## Results for crystals that contain nickel: minimum optical phonon frequency and elastic constant C44

This brief records the minimum optical phonon frequency and elastic constant C44 calculated for 13 crystals that contain nickel. All values came from PET-OMat-S calculations run in UPET.

```
crystal            min. optical phonon at Γ (cm⁻¹)  C44 (GPa)
MnFeNi9Pt (P3m1)                                99       74.6
Mg4GaNi5 (P4/m)                                 87       75.0
NiPtGe (I-4m2)                                 126       42.6
MgSc4NiO8 (F-43m)                              117       83.5
Ni3Cu7Ag2 (P-4m2)                               79       73.1
Al6CoNi3 (P3m1)                                109       82.9
Fe3CoNiPd (P4mm)                               114       88.7
Co2NiPd2 (R3m)                                  66       61.4
TiNi2W (P4/mmm)                                131      101.6
TiNiWMo (F-43m)                                147       86.9
NiHg2 (P4/mmm)                                  51       28.4
FeNiSi4 (P4/mmm)                               146       54.3
NiSi2 (fluorite)                               293       49.3
```

The minimum optical phonon frequency and the elastic constant C44 showed no evident connection across these crystals. The minimum optical phonon frequency was highest for NiSi2, with 293 cm⁻¹, and lowest for NiHg2, with 51 cm⁻¹.

Calculations of this kind left open whether all these crystals can be made. Several of them are known only as computed structures.